The table below lists the density, shear modulus and transverse speed of sound of 20 crystals that contain tellurium, all calculated with PET-OMAD-S in UPET 0.3.1.

\begin{tabular}{lrrrr}
\hline
crystal & structure & density (g/cm³) & shear modulus (GPa) & transverse speed of sound (km/s) \\
\hline
Rb6TeSe2 & Immm & 3.313 & 6.0 & 1.4 \\
Mg2TeSe & P-4m2 & 3.580 & 10.9 & 1.7 \\
LiGaTe2 & I-42d & 4.702 & 11.5 & 1.6 \\
Cd2Pb2TeSe2S & Pm & 7.644 & 14.5 & 1.4 \\
ZnHg3Te2S2 & Cm & 7.331 & 15.0 & 1.4 \\
RbLuTe2 & R-3m & 6.081 & 15.1 & 1.6 \\
Hg6Sn2TeSe7 & Pm & 9.105 & 16.3 & 1.3 \\
Sb4Te3Se3 & P-1 & 6.362 & 16.3 & 1.6 \\
ZnCd3TeSe2S & Amm2 & 5.507 & 16.9 & 1.8 \\
HgSnTeS & Pmm2 & 7.351 & 17.5 & 1.5 \\
ZnCdTeSe & P3m1 & 5.681 & 17.6 & 1.8 \\
CdCu2SnTeSe3 & Ama2 & 5.924 & 18.5 & 1.8 \\
AgInTe2 & R-3m & 7.597 & 20.3 & 1.6 \\
Zn4CdTe5 & R3m & 5.755 & 20.6 & 1.9 \\
Zn2Cd2TeSeS2 & P-42\_1m & 5.250 & 20.9 & 2.0 \\
Zn3CdTeSe3 & R3m & 5.560 & 23.3 & 2.0 \\
In3Ag3TeSe5 & Cm & 7.344 & 24.7 & 1.8 \\
ScRh6Te2C2 & Pm & 9.391 & 30.2 & 1.8 \\
GeTe & rock salt & 6.480 & 31.5 & 2.2 \\
ZnBe3Te4 & P-43m & 5.311 & 35.7 & 2.6 \\
\hline
\end{tabular}

The shear modulus is highest for ZnBe3Te4 (35.7 GPa) and lowest for Rb6TeSe2 (6.0 GPa). Crystals with a higher transverse speed of sound tend, on the whole, to have a higher shear modulus as well. Compare Mg2TeSe with Hg6Sn2TeSe7. The transverse speed of sound of Mg2TeSe is higher (1.7 km/s against 1.3 km/s), while its shear modulus is lower (10.9 GPa against 16.3 GPa).